Calculated values of minimum direct gap, electron affinity and ionisation energy, films that contain copper

The following 10 films that contain copper were calculated with PBE in VASP 6.6.1. The table gives their minimum direct gap, electron affinity and ionisation energy. Geometries come from a prior relaxation with PBEsol.

```
crystal          crystal structure    film  minimum direct gap (eV)  electron affinity (eV)  ionisation energy (eV)
ScCuSe2(110)                 I-42d   8.0 Å                     0.99                    4.92                    5.80
Cu4SeO(110)                  P-43m   6.6 Å                     0.95                    4.52                    5.13
InCuSeS(11-20)                P3m1   8.0 Å                     0.58                    4.49                    5.07
CuAgSnSe3(010)                  Cm   4.1 Å                     0.61                    4.47                    5.07
CuAsS(100)                    Pnma  11.3 Å                     0.27                    4.14                    4.32
CuCl(110)              zinc blende   9.4 Å                     1.16                    4.07                    5.23
InCu3O2(0001)                 R-3m  13.0 Å                     0.32                    3.93                    4.25
CuBS2(110)                   I-42d   7.0 Å                     1.50                    3.90                    5.34
InCuTe2(110)                 I-42d   8.7 Å                     0.83                    3.86                    4.67
LiCuBrCl(11-20)               P3m1   5.8 Å                     2.62                    2.76                    5.31
```

The minimum direct gap mostly increases along with the ionisation energy, with some exceptions. The tendency does not hold for ScCuSe2(110) and LiCuBrCl(11-20). Although ScCuSe2(110) has a higher ionisation energy (5.80 eV against 5.31 eV), its minimum direct gap is smaller (0.99 eV against 2.62 eV). The ionisation energy is almost equal for CuBS2(110) and LiCuBrCl(11-20), at 5.34 eV and 5.31 eV. Their minimum direct gap differs clearly, with 1.50 eV against 2.62 eV.